Films with (100) faces, density of states near the Fermi level and work function

Here are calculated density of states near the Fermi level and work function for 17 films with (100) faces. The calculations were done with WC in SIESTA. The crystal structures were relaxed with PBE before these calculations.

```
crystal        crystal structure    film  DOS within 0.2 eV of the Fermi level (states/eV per atom)  work function (eV)
Ti2N(100)                 rutile   9.9 Å                                                      1.073                 2.5
LaScSi(100)               I4/mmm   6.5 Å                                                      1.489                 2.6
NaYBi(100)                I4/mmm   6.7 Å                                                      0.739                 2.7
TiMo5(100)                  P2/m   5.5 Å                                                      1.224                 3.4
ZrGa3(100)                I4/mmm  10.0 Å                                                      0.396                 3.9
TaNbN2(100)                 Imm2   8.9 Å                                                      0.496                 3.9
Al4CuRu(100)              P4/nmm  10.3 Å                                                      0.452                 4.2
TiNi4W(100)                 C2/m   3.9 Å                                                      1.377                 4.3
MnGeSn(100)               P4/nmm   6.5 Å                                                      0.673                 4.4
HfCo2Si2(100)             I4/mmm   7.5 Å                                                      1.006                 4.4
LaPd2As2(100)             I4/mmm   4.3 Å                                                      0.543                 4.6
WSiGe(100)                  I4mm   4.9 Å                                                      0.489                 4.7
TiFeSb4(100)                I422   6.6 Å                                                      0.864                 4.8
FeCoB2(100)               Pmn2_1   9.0 Å                                                      0.618                 4.9
TaReSi4(100)                C2/m  15.8 Å                                                      0.367                 5.0
CuSeS(100)                Pca2_1   9.0 Å                                                      0.659                 5.2
Pd3Pt2(100)                 C2/m   8.1 Å                                                      2.061                 5.3
```

Of all entries, Pd3Pt2(100) has the largest work function, at 5.3 eV, and Ti2N(100) has the smallest, at 2.5 eV. Knowing the density of states near the Fermi level of a crystal here tells you little about its work function.